Calculated values of mean nearest-neighbour distance, formation energy and effective electron mass for crystals that contain strontium

I ran r2SCAN+rVV10 calculations in VASP for 14 crystals that contain strontium, and the table gives the mean nearest-neighbour distance, formation energy and effective electron mass that came out of them. I did not calculate the mean atomic mass. It comes directly from the chemical formula.

\begin{tabular}{lrrrrr}
\hline
crystal & structure & mean nearest-neighbour distance (Å) & formation energy (eV/atom) & electron mass (mₑ) & mean atomic mass (u) \\
\hline
SrHfO3 & P4/mbm & 2.18 & -3.798 & 0.5 & 62.8 \\
BaSrHf2O6 & Cmmm & 2.21 & -3.800 & 0.5 & 67.8 \\
SrMgO2 & P4/mmm & 2.40 & -2.665 & 0.3 & 36.0 \\
SrSn3O4 & Cm & 2.15 & -1.687 & 1.2 & 63.5 \\
SrSnO3 & P6\_3mc & 2.16 & -2.282 & 0.4 & 50.9 \\
BaSrTi2O6 & P4mm & 2.10 & -3.551 & 0.6 & 41.7 \\
SrMgS2 & P4/mmm & 2.84 & -1.923 & 0.2 & 44.0 \\
SrPbO2 & Pmc2\_1 & 2.39 & -2.169 & 0.3 & 81.7 \\
SrSc2B2O7 & R32 & 1.60 & -3.209 & 0.6 & 25.9 \\
Sr2GeSnF8 & P4mm & 2.21 & -3.312 & 0.7 & 43.2 \\
SrCaZr2O6 & P4/mmm & 2.23 & -3.577 & 0.5 & 40.6 \\
Sr2ZnWO6 & Fm-3m & 2.11 & -2.763 & 1.6 & 52.0 \\
SrMgTe2 & P4/mmm & 3.19 & -1.373 & 0.2 & 91.8 \\
SrZr2PbO6 & P4/mmm & 2.24 & -3.209 & 0.8 & 57.3 \\
\hline
\end{tabular}

The mean effective electron mass is 0.2 mₑ for the 3 crystals that contain magnesium and 0.7 mₑ for all other crystals here. Crystals with a larger effective electron mass mostly have a smaller mean nearest-neighbour distance. Compare SrZr2PbO6 with SrSnO3. Although SrZr2PbO6 has the larger effective electron mass, 0.8 mₑ against 0.4 mₑ, its mean nearest-neighbour distance of 2.24 Å is larger than that of SrSnO3, 2.16 Å.